## Crystals of space group Pmm2 and their calculated formation energy, bulk modulus, shear modulus and lattice parameter a

We calculated the formation energy, bulk modulus, shear modulus and lattice parameter a of 7 crystals of space group Pmm2 with PBE as implemented in GPAW, and the table that follows reports the values obtained.

```
crystal    formation energy (eV/atom)  bulk modulus (GPa)  shear modulus (GPa)  a (Å)
CaCdAsI                        −0.773                18.2                  4.8  4.658
CaMgAsI                        −0.924                23.6                  4.7  4.539
CaCdSeS                        −1.213                41.5                  8.5  4.387
GaInSbAs                       −0.188                47.2                 26.5  4.358
ZnCdSeS                        −0.685                55.9                 21.8  4.069
CaTi2PbO6                      −2.702                71.0                 40.0  3.749
Al3AsP2                        −0.580                77.4                 44.4  3.949
```

On the whole, the bulk modulus is lower where the lattice parameter a is larger, even if not every pair of crystals follows this pattern. An exception to the trend appears when Al3AsP2 is compared with CaTi2PbO6. The lattice parameter a of Al3AsP2, 3.949 Å, is larger than that of CaTi2PbO6, 3.749 Å, and still its bulk modulus is higher, 77.4 GPa against 71.0 GPa.